Using VASP 6.6.1 with PBE0, we computed the minimum direct gaps for a set of 16 crystals of four elements, listed in the table that follows. The crystal structures were relaxed beforehand with PBE+D3(BJ). The mean atomic mass listed for each crystal is fixed by its formula and is not an outcome of the calculations.

| crystal | structure | minimum direct gap (eV) | mean atomic mass (u) |
|---|---|---|---|
| Al8Te2Se3S3 | P3m1 | 2.69 | 50.26 |
| WMoSe2S2 | Pm | 2.70 | 83.64 |
| HfSnSe3S | P3m1 | 2.38 | 94.36 |
| GaIn3Te2Se2 | Cm | 1.39 | 103.42 |
| Ga3InSe3S | P3m1 | 2.34 | 74.12 |
| WMo3Se2S6 | P3m1 | 2.28 | 68.50 |
| GaIn3TeSe3 | P3m1 | 1.65 | 97.34 |
| Hf2TiSe3S3 | P3m1 | 1.67 | 81.99 |
| AlAuTeSe | Pmm2 | 0.20 | 107.63 |
| ScH4NF4 | I4/mcm | 8.89 | 13.90 |
| Ga8Te2Se3S3 | P3m1 | 1.70 | 71.63 |
| In8Te2Se3S3 | P3m1 | 1.50 | 94.18 |
| GaInTeSe | P3m1 | 1.38 | 97.78 |
| ZrHf2Se2S4 | P3m1 | 2.72 | 81.60 |
| Mo4Te3SeS4 | P3m1 | 1.56 | 81.15 |
| Ga4Te2SeS | P3m1 | 1.80 | 80.64 |

The minimum direct gap spans from 0.20 eV for AlAuTeSe up to 8.89 eV for ScH4NF4. As a rule, though not without exceptions, a crystal with a larger minimum direct gap in this table has a lower mean atomic mass. An exception to this trend shows up with WMoSe2S2 and Ga8Te2Se3S3. Although WMoSe2S2 has the larger minimum direct gap of the two (2.70 eV against 1.70 eV), its mean atomic mass is higher, at 83.64 u against 71.63 u. A clean group trend shows up in Al8Te2Se3S3 2.69 eV, Ga8Te2Se3S3 1.70 eV, In8Te2Se3S3 1.50 eV. As one element moves down its group, the minimum direct gap goes down each time.